Crystals of space group P-6m2: minimum optical phonon frequency and elastic constant C33

The following table gives the minimum optical phonon frequency and elastic constant C33 of 16 crystals of space group P-6m2, as calculated with SevenNet-l3i5+D3(BJ) in SevenNet 0.13.0. Values of the mean atomic mass were taken from the chemical formula and did not come from the calculations.

```
crystal    mean atomic mass (u)  min. optical phonon at Γ (cm⁻¹)  C33 (GPa)
ScBe2N2Cl                  21.1                               81     470.50
YBe2N2Cl                   28.4                               46     425.76
YSc2AlO6                   30.2                             -152     232.10
KCdHCO3                    30.4                             -162     102.84
Be2InN2Cl                  32.7                               84     436.17
Sc2AlInO6                  32.8                              -77     241.67
KCdCClO3                   35.3                             -177      71.05
YAlN2                      36.0                             -383     246.71
Sc2AlBiO6                  42.2                             -230     201.78
AlGaIn2O6                  42.2                               86     277.40
AlB5As6                    44.2                             -367      27.52
Ga2InCuO4                  47.7                               29     412.59
GaInS2                     62.2                               17      50.63
WSnS4                      71.8                               28      62.82
GaInSeS                    73.9                               16      48.63
MoTeSe                    100.8                               15      50.28
```

On the whole, the mean atomic mass decreased as the elastic constant C33 increased, so that crystals with a higher elastic constant C33 mostly had a lower mean atomic mass. This did not hold for Ga2InCuO4 and KCdHCO3. The elastic constant C33 of Ga2InCuO4, 412.59 GPa, exceeded that of KCdHCO3, 102.84 GPa, but the mean atomic mass of Ga2InCuO4 was higher, at 47.7 u against 30.4 u. AlGaIn2O6 and YSc2AlO6 also departed from the tendency: the elastic constant C33 of AlGaIn2O6 was higher (277.40 GPa compared with 232.10 GPa), but its mean atomic mass (42.2 u) was higher than the mean atomic mass of YSc2AlO6 (30.2 u). Averaged over the 3 crystals that contain beryllium, the elastic constant C33 was 444.14 GPa, compared with 155.85 GPa for the remaining crystals. Of the crystals in the table, ScBe2N2Cl had the highest elastic constant C33, at 470.50 GPa, and AlB5As6 the lowest, at 27.52 GPa. For GaInS2 and MoTeSe, the elastic constant C33 nearly coincided (50.63 GPa against 50.28 GPa), but the mean atomic mass did not (62.2 u against 100.8 u). In the table of phonon frequencies, negative values denoted imaginary frequencies, which indicated that the structure was not stable in the form considered.